Crystals that contain chromium: density of states near the Fermi level and net spin moment per atom

Below are 11 crystals that contain chromium. The density of states near the Fermi level and net spin moment per atom shown for them are PBEsol results from Quantum ESPRESSO 7.5. The geometries were fixed in advance. They had been relaxed with PBE. One column is different. The mean atomic mass comes from the formula, not from the calculations.

```
crystal    structure  DOS within 0.2 eV of the Fermi level (states/eV per atom)  mean atomic mass (u)  net moment per atom (μB)
CrNiTe2          R3m                                                        0.8                  91.5                      0.70
BaCrSb2       I4/mmm                                                        0.8                 108.2                      0.00
CrFeCN          P3m1                                                        0.7                  33.5                      0.60
CrW3N4          P3m1                                                        0.5                  82.4                      0.24
CrAu4           I4/m                                                        0.5                 168.0                      0.76
MnCrTe2          R3m                                                        0.5                  90.5                      2.25
ZrHf2CrN4       Pmm2                                                        0.4                  69.5                      0.32
HfTiCrN3        P3m1                                                        0.4                  53.4                      0.33
NbCrCN           R3m                                                        0.4                  42.7                      0.48
HfCrN2        P4/mmm                                                        0.4                  64.6                      0.72
CrCd2O4       I4/mmm                                                        0.3                  48.7                      0.27
```

Sorting by mean atomic mass does not sort the net spin moment per atom. The two look unrelated in this set of crystals. MnCrTe2 has the largest net spin moment per atom here, 2.25 μB. BaCrSb2 has the smallest, 0.00 μB. Take CrNiTe2 and MnCrTe2. The mean atomic mass barely differs, 91.5 u versus 90.5 u. The net spin moment per atom does differ, 0.70 μB versus 2.25 μB.